Below, 9 sheets that contain mercury are listed together with their minimum direct gap, electron affinity and ionisation energy. All values were computed in GPAW 26.7.0 with HSE06@PBE. All values refer to crystal structures that had been relaxed with PBE+D3(BJ) in an earlier step.

```
crystal           form  minimum direct gap (eV)  electron affinity (eV)  ionisation energy (eV)
Hg3B2O6       2 layers                    4.625                   3.280                     7.9
Hg2SiO4   single layer                    4.577                   3.498                     8.0
Hg2GeO4   single layer                    4.348                   4.069                     8.2
Cd2HgCl6      2 layers                    4.034                   4.586                     8.6
HgSO4         2 layers                    3.949                   4.743                     8.4
CdHgBr4       2 layers                    3.124                   4.612                     7.7
MgHgI4    single layer                    3.008                   3.853                     6.8
HgSbS3    single layer                    2.190                   4.672                     6.8
HgSnSe2       2 layers                    1.822                   4.394                     5.8
```

A higher ionisation energy is, for most entries, accompanied by a larger minimum direct gap. Cd2HgCl6 and Hg3B2O6 run counter to this tendency. With 8.6 eV, Cd2HgCl6 has a higher ionisation energy than Hg3B2O6 with 7.9 eV, but a smaller minimum direct gap: 4.034 eV compared with 4.625 eV.

Hg3B2O6 and HgSnSe2 mark the two ends of the minimum direct gap range, at 4.625 eV and 1.822 eV respectively. The mean minimum direct gap is 4.375 eV for the 4 crystals that contain oxygen and 2.836 eV for all other crystals in the table.